## A table of band gaps for crystals of two elements

Below you will find 12 crystals of two elements. Their band gaps were calculated with HSE06, and PySCF was the program used. For the geometry, the structures were taken as relaxed earlier with PBEsol. The mean atomic mass in the table is not a calculated result. It follows directly from the chemical formula.

| crystal | mean atomic mass (u) | band gap (eV) |
|---|---|---|
| BAs (wurtzite) | 42.9 | 1.858 |
| ScN (zinc blende) | 29.5 | 3.599 |
| RbBr (rock salt) | 82.7 | 5.520 |
| SiO2 (rutile) | 20.0 | 7.302 |
| ScN (P6_3/mmc) | 29.5 | 1.445 |
| CuCl (rock salt) | 49.5 | 1.672 |
| BaF2 (fluorite) | 58.4 | 8.743 |
| CuI (zinc blende) | 95.2 | 2.272 |
| KBr (rock salt) | 59.5 | 5.708 |
| CaF2 (fluorite) | 26.0 | 9.401 |
| CsBr (rock salt) | 106.4 | 5.685 |
| KBr (CsCl type) | 59.5 | 5.168 |

Among these crystals, CaF2 has the largest band gap (9.401 eV). The smallest value, 1.445 eV, is found for ScN (P6_3/mmc). A first guess might be that band gap and mean atomic mass go together, but in this table they show no clear relation. Here is a series in which only one element moves down its group: KBr (rock salt) 5.708 eV, RbBr 5.520 eV, CsBr 5.685 eV. The band gap neither rises nor falls all the way through. Compare KBr (rock salt) and CsBr: their band gap is nearly the same (5.708 eV and 5.685 eV), but their mean atomic mass differs clearly (59.5 u and 106.4 u).